### Computed Young's modulus, longitudinal speed of sound, density and Poisson's ratio for a set of crystals of space group Cmmm that contain oxygen

The table below collects the Young's modulus, longitudinal speed of sound, density and Poisson's ratio for 10 crystals of space group Cmmm that contain oxygen. Every value comes from a SevenNet-l3i5 calculation carried out in SevenNet 0.13.0.

| crystal | Young's modulus (GPa) | longitudinal speed of sound (km/s) | density (g/cm³) | Poisson's ratio |
|---|---|---|---|---|
| Ir3RuO8 | 208.5 | 5.93 | 10.18 | 0.364 |
| Lu3TaO7 | 230.3 | 5.51 | 9.49 | 0.270 |
| Hf2SiGeO8 | 301.8 | 7.11 | 7.53 | 0.275 |
| HfTeO4 | 179.9 | 5.78 | 7.47 | 0.310 |
| NbBiO4 | 142.0 | 5.53 | 6.94 | 0.333 |
| RuGeO4 | 227.1 | 7.31 | 6.34 | 0.331 |
| Y3TaO7 | 213.2 | 6.63 | 6.11 | 0.274 |
| W2MoO9 | 243.4 | 7.31 | 5.38 | 0.241 |
| VMnO4 | 205.4 | 8.15 | 4.68 | 0.336 |
| ScNbO4 | 212.3 | 8.05 | 4.54 | 0.309 |

- The density ranges from 4.54 g/cm³ for ScNbO4 up to 10.18 g/cm³ for Ir3RuO8.
- As a rule, though not without exceptions, the crystals whose density is higher are those whose longitudinal speed of sound is lower.
- An example that runs the other way is Ir3RuO8, whose density of 10.18 g/cm³ is higher than the 6.94 g/cm³ of NbBiO4, while its longitudinal speed of sound, 5.93 km/s, is higher than the 5.53 km/s found for NbBiO4.